The following values of the effective hole mass, effective electron mass and minimum direct gap refer to 13 crystals of three elements and were obtained from GLLB-SC calculations performed with GPAW 26.7.0. The crystal structures had been relaxed with PBEsol before these calculations were performed.

```
crystal,structure,hole mass (mₑ),electron mass (mₑ),minimum direct gap (eV)
InAlSb2,I-42d,0.138,0.06,1.3
Al2GaSb3,I-4m2,0.161,0.11,1.3
Cu2AuI3,P3m1,0.450,0.14,1.4
GaAl3As4,P-43m,0.242,0.16,2.1
BaZn2P2,P-3m1,0.242,0.16,1.3
GeSnO4,Pmn2_1,1.773,0.25,2.9
LiInO2,I4_1/amd,0.976,0.35,4.5
Al3InP4,P-43m,0.391,0.37,3.0
Na4Br3Cl,Pm-3m,1.284,0.39,8.2
CuPN2,I-42d,1.645,0.39,4.1
RbAu3Se2,P-3m1,0.482,0.41,3.0
MgAl2O4,spinel,2.882,0.43,9.0
ZrSiC2,R3m,0.863,0.58,2.0
```

- In general, a larger effective electron mass goes together with a larger effective hole mass in this set, although the relation is not strict.
- An exception is RbAu3Se2 compared with GeSnO4: its effective electron mass is larger, 0.41 mₑ against 0.25 mₑ, yet its effective hole mass, 0.482 mₑ, is smaller than the 1.773 mₑ of GeSnO4.
- The effective electron mass ranges from 0.06 mₑ for InAlSb2 to 0.58 mₑ for ZrSiC2.